## Formation energy, volume per atom and density of crystals that contain ruthenium

The following table gathers 12 crystals that contain ruthenium, together with their formation energy, volume per atom and density as calculated at the PET-OMAD-S level in UPET 0.3.1. Keep in mind that the mean atomic mass needs no calculation at all: the formula alone determines it.

| crystal | structure | formation energy (eV/atom) | volume per atom (Å³) | density (g/cm³) | mean atomic mass (u) |
|---|---|---|---|---|---|
| RuSi | NiAs type | −0.423 | 13.9 | 7.725 | 64.6 |
| RuSi | P4/nmm | −0.534 | 13.0 | 8.254 | 64.6 |
| TaAgPtRu | F-43m | −0.095 | 15.5 | 15.680 | 146.2 |
| Ru2N | R-3m | 0.449 | 10.8 | 11.081 | 72.0 |
| RuB2 | P6_3/mmc | −0.303 | 8.8 | 7.745 | 40.9 |
| Ta3Ru | Fm-3m | −0.195 | 16.4 | 16.329 | 161.0 |
| Mg3Ru2 | P4_132 | −0.086 | 16.3 | 5.605 | 55.0 |
| RuMoN | I-4m2 | −0.056 | 11.5 | 10.128 | 70.3 |
| Al2RuB6 | R-3m | −0.053 | 8.4 | 4.845 | 24.4 |
| Zr3Hf3RuN7 | I4mm | −1.619 | 11.4 | 10.534 | 72.0 |
| RuW3 | P2/m | 0.137 | 15.2 | 17.822 | 163.1 |
| RhRu | R-3m | 0.075 | 13.4 | 12.640 | 102.0 |

The density ranges from 4.845 g/cm³ for Al2RuB6 up to 17.822 g/cm³ for RuW3. If you plot the mean atomic mass against the density, most points follow a rising trend, so a higher density usually means a higher mean atomic mass. You can see an exception in RuB2 and RuSi (NiAs type): RuB2 has the higher density of the two, 7.745 g/cm³ compared with 7.725 g/cm³, and still its mean atomic mass (40.9 u) is lower than that of RuSi (NiAs type) (64.6 u). Throughout this exercise we use the relation that density equals mean atomic mass over volume per atom. Expressing the mass in u and the volume in Å³, we multiply by 1.6605 to reach g/cm³.